This table holds calculated formation energy, minimum direct gap and volume per atom for 7 crystals of space group R3m. The method is SCAN+rVV10, and the program is VASP.

\begin{tabular}{lrrr}
\hline
crystal & formation energy (eV/atom) & minimum direct gap (eV) & volume per atom (Å³) \\
\hline
MgGaInSe4 & -0.760 & 0.219 & 25.418 \\
CdSnPb2Se4 & -0.512 & 0.469 & 26.776 \\
MgCd3Se2S2 & -0.926 & 1.267 & 25.992 \\
MgGaInS4 & -0.957 & 1.376 & 21.329 \\
InBiS3 & -0.543 & 1.376 & 24.004 \\
YInSeS & -1.561 & 2.426 & 27.404 \\
MgGaInO4 & -2.332 & 2.806 & 11.532 \\
\hline
\end{tabular}

The minimum direct gap ranges from 0.219 eV for MgGaInSe4 up to 2.806 eV for MgGaInO4. Crystals with a larger minimum direct gap mostly have a lower formation energy. InBiS3 and MgCd3Se2S2 go against this. InBiS3 has the larger minimum direct gap, 1.376 eV to 1.267 eV, while its formation energy of -0.543 eV/atom is higher than the -0.926 eV/atom of MgCd3Se2S2. Down one group of the periodic table: MgGaInO4 2.806 eV, MgGaInS4 1.376 eV, MgGaInSe4 0.219 eV. The minimum direct gap goes down at each step.